Values of minimum direct gap, effective electron mass and effective hole mass for a set of crystals that contain aluminium

This table lists the minimum direct gap, effective electron mass and effective hole mass of 9 crystals that contain aluminium. All values were calculated with LDA in FLEUR. The structures used here were not relaxed with the same method. They had been relaxed with PBE first.

| crystal | structure | minimum direct gap (eV) | electron mass (mₑ) | hole mass (mₑ) |
|---|---|---|---|---|
| Al2SbAs | P-4m2 | 0.6 | 0.09 | 0.159 |
| Al4SbAsP2 | Pmm2 | 0.7 | 0.27 | 0.370 |
| Sc2AlN3 | P-3m1 | 1.7 | 0.30 | 0.434 |
| ScAlInN3 | Imm2 | 1.8 | 0.52 | 0.496 |
| ScAlAg2O4 | P-3m1 | 2.1 | 0.47 | 0.781 |
| AlP | zinc blende | 2.9 | 0.32 | 0.332 |
| ScAl2BiO6 | R3 | 3.0 | 0.62 | 1.641 |
| LaScAl2O6 | Imm2 | 3.6 | 1.67 | 1.076 |
| AlN | zinc blende | 4.0 | 0.37 | 0.657 |

The effective electron mass and the minimum direct gap tend to rise together in this table. A crystal with a larger effective electron mass will most often have a larger minimum direct gap. A few may break the pattern. The trend does not hold for every pair. Compare ScAlInN3 with AlP. The effective electron mass of ScAlInN3 is 0.52 mₑ, that of AlP is 0.32 mₑ. But the minimum direct gap of ScAlInN3 is smaller, at 1.8 eV against 2.9 eV.

ScAl2BiO6 and AlN likewise go against the tendency. With 0.62 mₑ, ScAl2BiO6 has a larger effective electron mass than AlN, which has 0.37 mₑ. But the minimum direct gap of ScAl2BiO6 is smaller: 3.0 eV, compared with 4.0 eV for AlN. For AlN the minimum direct gap is 4.0 eV. No crystal in the table goes above that. For Al2SbAs it is 0.6 eV, and none goes below.